Calculations with r2SCAN in the unnamed plane-wave code give the density, volume per atom and formation energy of the 11 crystals of space group Cm that contain oxygen shown in the table.

| crystal | density (g/cm³) | volume per atom (Å³) | formation energy (eV/atom) |
|---|---|---|---|
| Ta2O5 | 8.202 | 12.78 | -3.0326 |
| ZrTi2Pb3O9 | 7.829 | 13.47 | -2.5968 |
| WSnO5 | 7.103 | 12.78 | -1.9474 |
| MgZn4CdO6 | 5.487 | 12.46 | -1.7463 |
| HfTi2WO8 | 6.340 | 12.79 | -3.0332 |
| Zn3CdHg2O6 | 8.689 | 12.83 | -1.0768 |
| MgZnCdO3 | 5.253 | 13.18 | -1.8548 |
| CaMg2ZnCd2O6 | 4.669 | 14.07 | -2.0902 |
| MgZn3O4 | 5.001 | 11.81 | -1.9428 |
| AlInO3 | 5.678 | 11.10 | -2.4020 |
| ZrHf2SnO8 | 6.851 | 14.04 | -3.2460 |

The table shows no clear relation between formation energy and volume per atom.